This entry collects the density and volume per atom of 9 crystals that contain titanium. All values come from MACE-MPA-0 calculations run in MACE.

```
crystal	structure	density (g/cm³)	volume per atom (Å³)
TiPtSn	half-Heusler	9.9	20.15
TiTaRuW	F-43m	13.5	15.85
Ba2Ti3PbO9	P3m1	6.4	13.30
SrCa3Ti2Pb2O12	P-4	5.7	13.18
CaHfTiPbO6	P-42c	7.4	12.87
TiNb4C2N3	P-6m2	7.3	11.08
LaTiAl2O6	Imm2	5.4	10.35
Ti5C2N3	I4/mmm	5.1	9.86
Ti4AlN5	C2/m	5.1	9.41
```

The largest volume per atom in the set belongs to TiPtSn (20.15 Å³), and the smallest belongs to Ti4AlN5 (9.41 Å³). On the whole, the density follows the volume per atom. Where the volume per atom is larger, the density is usually higher too.

Not every pair follows it, however. For Ba2Ti3PbO9 the volume per atom is 13.30 Å³ and for CaHfTiPbO6 it is 12.87 Å³, so Ba2Ti3PbO9 has the larger volume per atom, but its density of 6.4 g/cm³ is lower than the 7.4 g/cm³ found for CaHfTiPbO6. Dividing the mean atomic mass by the volume per atom gives the density, and with the mass in u and the volume in Å³ the factor 1.6605 turns this into g/cm³. Separating out the 3 crystals that contain nitrogen gives a mean volume per atom of 10.12 Å³ for that group and 14.28 Å³ for the remainder.